Calculated with PET-MAD-S 1.6 in UPET 0.3.1, the Young's modulus, Debye temperature and volume per atom of 9 crystals that contain carbon are listed here.

```
crystal,Young's modulus (GPa),elastic Debye temperature (K),volume per atom (Å³)
Ge2Pb5C3 (P3m1),65.22,198,23.87
Ca3Hf3Ge2C2 (P-4m2),151.32,362,19.50
Sc3PbC (Pm-3m),164.77,410,18.81
Si2GeC (P-4m2),184.78,583,14.95
Zr3TaC4 (Pm-3m),380.15,615,12.54
Hf3CN2 (P-3m1),365.98,483,11.96
Ta2Nb2MoC5 (R-3m),331.53,520,11.05
TiWBC (R3m),396.47,604,10.67
TiNbCN (I-4m2),387.95,734,10.55
```

Of all entries, Ge2Pb5C3 has the largest volume per atom (23.87 Å³) and TiNbCN the smallest (10.55 Å³). Volume per atom and Young's modulus tend to move in opposite directions in this table.

An exception is Zr3TaC4. Its volume per atom, 12.54 Å³, is larger than that of Ta2Nb2MoC5, 11.05 Å³, but its Young's modulus, 380.15 GPa, is higher than the 331.53 GPa of Ta2Nb2MoC5. Averaged over the 3 crystals that contain germanium, the volume per atom is 19.44 Å³, against 12.60 Å³ for the rest.